Notes on minimum direct gaps in crystals of space group Pm

Table of minimum direct gaps, calculated with HSE06@PBE in GPAW 26.7.0, covering 9 crystals of space group Pm. Structures were relaxed beforehand with PBE. Mean atomic masses were taken from the formulae and are not outputs of the runs.

\begin{tabular}{lrr}
\hline
crystal & minimum direct gap (eV) & mean atomic mass (u) \\
\hline
Cs3KAg2Bi2 & 1.225 & 134 \\
HfSi2Ge3N8 & 3.612 & 40 \\
KNaH2Se2 & 3.175 & 37 \\
Si5Ge3 & 1.073 & 45 \\
ZnBeCd2Se4 & 1.743 & 77 \\
HfSi4GeN8 & 4.202 & 34 \\
ZnAl6SnN8 & 3.602 & 29 \\
ZrSi2GeO8 & 3.467 & 29 \\
Nb3Ga3N8 & 3.334 & 43 \\
\hline
\end{tabular}

- Of all entries, HfSi4GeN8 shows the largest minimum direct gap (4.202 eV) and Si5Ge3 the smallest (1.073 eV).
- In crystals whose minimum direct gap is larger, the mean atomic mass is mostly lower.
- The trend fails for HfSi2Ge3N8 and ZrSi2GeO8. Although the minimum direct gap of HfSi2Ge3N8 is larger (3.612 eV, against 3.467 eV), its mean atomic mass is higher, at 40 u against 29 u.
- For the 4 entries that contain nitrogen, the mean minimum direct gap comes to 3.688 eV, against 2.137 eV for the others.